### Results for point defects in crystals that contain niobium: distance to the site's neighbours, substitution energy and change in volume per atom

Listed below are the distance to the site's neighbours, substitution energy and change in volume per atom of 12 point defects in crystals that contain niobium. The numbers come from calculations with PET-OMAD-S as the method and UPET as the code.

| crystal | crystal structure | defect | mean distance to neighbours (Å) | substitution energy (eV) | change in volume (%) |
|---|---|---|---|---|---|
| Ti2NbCN2 | P3m1 | Se-doped, cell of 24 atoms | 2.430 | 2.62 | 5.829 |
| Zr2TaNbN4 | Pmm2 | Bi-doped, cell of 32 atoms | 2.380 | 6.21 | 3.072 |
| NbSi3C4 | P3m1 | P-doped, cell of 32 atoms | 2.297 | 0.56 | 2.525 |
| NbWCN | P3m1 | Sn-doped, cell of 36 atoms | 2.270 | 4.05 | 1.526 |
| NbMoN2 | P-6m2 | In-doped, cell of 36 atoms | 2.262 | 1.95 | 1.303 |
| HfTaNbC3 | P3m1 | Lu-doped, cell of 24 atoms | 2.319 | 1.14 | 0.846 |
| NbCo3 | Cu3Au type | Zr-doped, cell of 32 atoms | 2.579 | 0.04 | 0.696 |
| Nb | bcc | Zr-doped, cell of 32 atoms | 2.899 | 0.29 | 0.620 |
| Nb3In | Pm-3n | Hf-doped, cell of 32 atoms | 3.086 | -0.15 | 0.619 |
| TaNb2N3 | Amm2 | Hf-doped, cell of 30 atoms | 2.238 | -0.57 | 0.580 |
| TaNbAl6 | C2/m | Zn-doped, cell of 24 atoms | 2.804 | 0.24 | -0.167 |
| NbMoB4 | P6/mmm | W-doped, cell of 24 atoms | 2.407 | 1.80 | -0.594 |

Of all crystals in the table, Bi-doped Zr2TaNbN4 has the highest substitution energy, at 6.21 eV, and Hf-doped TaNb2N3 the lowest, at -0.57 eV. In most pairs of crystals, the one with the larger change in volume per atom also has the higher substitution energy. The tendency does not hold for Zr-doped NbCo3 compared with W-doped NbMoB4. With 0.696 % its change in volume per atom is larger than the -0.594 % of W-doped NbMoB4, while its substitution energy of 0.04 eV is lower than 1.80 eV. If only the 5 crystals that contain nitrogen are taken, the mean substitution energy is 2.85 eV. For the crystals that remain it is 0.56 eV.

Each defect is taken as neutral, and any atom added or removed is exchanged with the pure element.